# A table of minimum optical phonon frequency, formation energy and lattice parameter a for crystals of space group P3

The minimum optical phonon frequency, formation energy and lattice parameter a shown below were not measured but calculated, with SevenNet-0 in SevenNet 0.13.0, for 9 crystals of space group P3.

```
crystal     min. optical phonon at Γ (cm⁻¹)  formation energy (eV/atom)  a (Å)
Ta2NbN3                                90.5                      -0.956   5.23
TiTa3Cr2C6                             80.0                      -0.042   5.12
Ta3NbCr2C6                             78.1                       0.026   5.17
Ta3Cr2WC6                              50.0                       0.041   5.13
TiSi2SnO8                             -31.3                      -2.501   5.33
HfSi2SnO8                             -35.1                      -2.549   5.35
Si3SnO8                               -47.7                      -2.454   5.25
Na2PBrO8                              -58.2                      -0.928   5.89
Na2PIO8                               -79.5                      -1.097   6.04
```

- If we sort the table by lattice parameter a, Na2PIO8 comes out on top with 6.04 Å, and TiTa3Cr2C6 sits at the bottom with 5.12 Å.
- In most cases, the crystal with the higher minimum optical phonon frequency of a pair is also the one whose lattice parameter a is smaller, so one property tends to fall as the other rises.
- An exception can be found in Ta2NbN3 and Ta3Cr2WC6. With 90.5 cm⁻¹, Ta2NbN3 has a higher minimum optical phonon frequency than Ta3Cr2WC6 with 50.0 cm⁻¹, yet its lattice parameter a (5.23 Å) is larger than the lattice parameter a of Ta3Cr2WC6 (5.13 Å).
- If we separate the crystals that contain tantalum from the others, we find a mean lattice parameter a of 5.16 Å for these 4 and 5.57 Å for the remaining ones.

Before moving on, check the sign of every phonon frequency in the table. A negative entry is the usual way of writing an imaginary frequency, and such a frequency means the structure is not stable in this form.